Crystals that contain arsenic: calculated minimum optical phonon frequency, mean nearest-neighbour distance and maximum zone-centre phonon frequency without LO shift

The table below lists the minimum optical phonon frequency, mean nearest-neighbour distance and maximum zone-centre phonon frequency without LO shift of 12 crystals that contain arsenic, calculated at the PET-MAD-S 1.6 level with UPET.

```
crystal             min. optical phonon at Γ (cm⁻¹)  mean nearest-neighbour distance (Å)  max. phonon at Γ, no LO shift (cm⁻¹)
Cd2AsCl (P3m1)                                   34                                 2.61                                   222
GaIn2SbAs2 (I-4m2)                               45                                 2.61                                   236
In3AsP2 (C222)                                   57                                 2.57                                   316
Al2In2SbAs3 (Pm)                                 53                                 2.54                                   351
Al3In2SbAs4 (R3m)                                34                                 2.51                                   379
Zn3As2S2Cl8 (C2/m)                             -117                                 2.34                                   399
AlIn3As3P (P3m1)                                 41                                 2.53                                   414
Al3AsP2 (Imm2)                                  116                                 2.38                                   430
Al4AsP3 (Pmm2)                                  104                                 2.38                                   434
AlGa3As4N8 (P-4)                               -241                                 1.90                                   855
GaAs2N3 (Pm)                                     76                                 1.89                                   871
Al3B5As4N4 (Cm)                                  37                                 1.77                                  1475
```

The maximum zone-centre phonon frequency without LO shift tends to decrease as the mean nearest-neighbour distance increases, so that crystals whose mean nearest-neighbour distance is larger mostly show a lower maximum zone-centre phonon frequency without LO shift. Not all pairs follow the trend. For Al3AsP2, the mean nearest-neighbour distance is larger than for Zn3As2S2Cl8 (2.38 Å against 2.34 Å), while the maximum zone-centre phonon frequency without LO shift of Al3AsP2 (430 cm⁻¹) is higher than that of Zn3As2S2Cl8 (399 cm⁻¹). A mean maximum zone-centre phonon frequency without LO shift of 1067 cm⁻¹ is found for the 3 crystals that contain nitrogen, against 353 cm⁻¹ for the remaining crystals. The maximum zone-centre phonon frequency without LO shift is highest for Al3B5As4N4 (1475 cm⁻¹) and lowest for Cd2AsCl (222 cm⁻¹). Following common practice, imaginary phonon frequencies appear in the table with a negative sign. A structure with such a mode is not stable in the form in which it was computed.